For 13 crystals of space group P3m1, we collect here the birefringence, transverse speed of sound and elastic constant C44 as calculated with PBEsol using VASP.

| crystal | birefringence, extraordinary less ordinary index | transverse speed of sound (km/s) | C44 (GPa) |
|---|---|---|---|
| Zn3BeS4 | 0.0491 | 3.126 | 32.13 |
| AlGaB2N4 | 0.0416 | 5.690 | 121.99 |
| Zn2Be2SeS3 | 0.0370 | 3.336 | 37.16 |
| AlBN2 | 0.0045 | 6.524 | 118.60 |
| ScAl5N6 | 0.0044 | 5.146 | 65.89 |
| Zn2BeSe2S | 0.0021 | 2.685 | 30.44 |
| Al3AsP2 | -0.0017 | 3.921 | 38.34 |
| Mg3Se2S | -0.0042 | 2.338 | 13.55 |
| MgZnO2 | -0.0320 | 3.181 | 42.94 |
| YAgS2 | -0.0345 | 1.974 | 9.12 |
| MgZn2S3 | -0.0363 | 2.791 | 21.02 |
| LaYO3 | -0.0393 | 2.528 | 72.10 |
| ScInO3 | -0.0991 | 2.636 | 73.69 |

Looking down the table, the crystals with a higher transverse speed of sound mostly show a higher birefringence as well. ScAl5N6 does not fit this tendency: its transverse speed of sound is higher than that of Zn3BeS4 (5.146 km/s against 3.126 km/s), yet its birefringence is lower (0.0044 against 0.0491). We see a further exception when comparing MgZnO2 with Zn2BeSe2S. The transverse speed of sound is higher for MgZnO2 than for Zn2BeSe2S (3.181 km/s and 2.685 km/s), whereas the birefringence of MgZnO2, -0.0320, is lower than the 0.0021 of Zn2BeSe2S. At one end of the range sits Zn3BeS4, with a birefringence of 0.0491. At the other end is ScInO3, with -0.0991.